Band gap, ionisation energy and electron affinity of films that contain lithium

Calculated values (HSE06, VASP 6.6.1) of the band gap, ionisation energy and electron affinity for 9 films that contain lithium follow. The geometries come from a prior relaxation with PBE.

| crystal | crystal structure | film | band gap (eV) | ionisation energy (eV) | electron affinity (eV) |
|---|---|---|---|---|---|
| LiCdAs(110) | half-Heusler | 11.2 Å | 1.047 | 4.614 | 3.6 |
| LiP5(100) | Pna2_1 | 10.5 Å | 1.284 | 4.837 | 3.6 |
| LiInTe2(11-20) | P3m1 | 9.2 Å | 1.833 | 6.028 | 4.2 |
| Li2Ga2TeSe3(11-20) | – | 8 Å, Te at the surface | 2.129 | 6.273 | 4.1 |
| Li3PSe4(100) | I-42m | 11.9 Å | 2.319 | 5.945 | 3.6 |
| Li2Ga2Se3S(11-20) | – | 8 Å, S at the surface | 2.362 | 6.411 | 4.0 |
| Li4SeS(11-20) | R-3m | 4.2 Å | 4.103 | 5.838 | 1.7 |
| Li2HIO(001) | Pnma | 9.9 Å | 4.729 | 6.487 | 1.8 |
| LiAlO2(11-20) | R-3m | 12.7 Å | 5.096 | 7.032 | 1.9 |

On the whole, sorting by ionisation energy also sorts by band gap, with some departures. Li2Ga2TeSe3(11-20) goes against this: its ionisation energy is higher than that of Li4SeS(11-20) (6.273 eV against 5.838 eV), yet its band gap is smaller (2.129 eV against 4.103 eV). Of all entries, LiAlO2(11-20) has the largest band gap, at 5.096 eV, and LiCdAs(110) the smallest, at 1.047 eV.